Table of gap between filled and empty levels and maximum shift of a host atom for point defects in crystals that contain sulfur

The following values of gap between filled and empty levels and maximum shift of a host atom were obtained from r2SCAN calculations in the unnamed code for 7 point defects in crystals that contain sulfur.

\begin{tabular}{lrrrr}
\hline
crystal & crystal structure & defect & gap between filled and empty levels (eV) & max. shift of a host atom (Å) \\
\hline
Ge2Se3S & C2 & Se interstitial, cell of 49 atoms & 1.99 & 1.11 \\
BeCd3Se2S2 & Cmm2 & Be interstitial, cell of 33 atoms & 1.32 & 2.81 \\
Pb6Te2Se3S & C2/m & Se-on-Pb antisite (site 2 of 2), cell of 36 atoms & 0.71 & 0.43 \\
Cu2AgAsS4 & I-42m & S-on-As antisite, cell of 40 atoms & 0.04 & 0.10 \\
CuIrGeS4 & Imma & Cu vacancy, cell of 27 atoms & 0.00 & 0.08 \\
FeS2 & Pnnm & H interstitial, cell of 49 atoms & 0.00 & 0.09 \\
Ga3InS6 & R3 & In interstitial, cell of 31 atoms & 0.00 & 0.55 \\
\hline
\end{tabular}

For the 3 crystals that contain selenium, the gap between filled and empty levels averages 1.34 eV. The other crystals average 0.01 eV. As a general tendency, the gap between filled and empty levels is larger where the maximum shift of a host atom is larger. An exception is found in the In interstitial in Ga3InS6 and the S-on-As antisite in Cu2AgAsS4: although the maximum shift of a host atom of the In interstitial in Ga3InS6 is larger (0.55 Å against 0.10 Å), its gap between filled and empty levels is smaller than that of the S-on-As antisite in Cu2AgAsS4 (0.00 eV against 0.04 eV).